This screening covered 13 crystals of space group P-6m2 that contain carbon. Their lattice parameter a and density of states near the Fermi level were computed with LDA in Quantum ESPRESSO 7.5 and are collected in the table. Unlike the other columns, the mean atomic mass comes from the formula alone, not from the calculations.

```
crystal     a (Å)  DOS within 0.2 eV of the Fermi level (states/eV per atom)  mean atomic mass (u)
VBC        2.7520                                                       0.64                  24.6
CrBC       2.7175                                                       0.70                  24.9
Sc2CO      3.7281                                                       0.09                  29.5
MnNi3B2C2  3.1999                                                       0.60                  34.6
MoBC       2.7939                                                       0.46                  39.6
ZrTiC2     3.2937                                                       0.14                  40.8
Ga2CO      3.4584                                                       0.09                  41.9
MnPd3B2C2  3.3203                                                       0.36                  52.5
In2CO      3.8236                                                       0.12                  64.4
WBC        2.7363                                                       0.51                  68.9
TaNbC2     3.0663                                                       0.42                  74.5
MnAu3B2C2  3.0489                                                       0.49                  86.4
Na2Hg2SeC  4.2962                                                       0.26                  89.7
```

Na2Hg2SeC has the largest lattice parameter a in the set, at 4.2962 Å, while the smallest lattice parameter a belongs to CrBC, at 2.7175 Å. Crystals with a larger lattice parameter a tend to have a lower density of states near the Fermi level, though not without exceptions. The trend has exceptions. MnNi3B2C2 has a larger lattice parameter a than MoBC (3.1999 Å against 2.7939 Å), yet its density of states near the Fermi level, 0.60 states/eV per atom, is higher than that of MoBC, 0.46 states/eV per atom. Along CrBC 2.7175 Å, MoBC 2.7939 Å, WBC 2.7363 Å, where one element moves down its group, the lattice parameter a does not change in one direction. For the other crystals the mean lattice parameter a is 3.6111 Å, whereas the 7 crystals that contain boron average 2.9384 Å.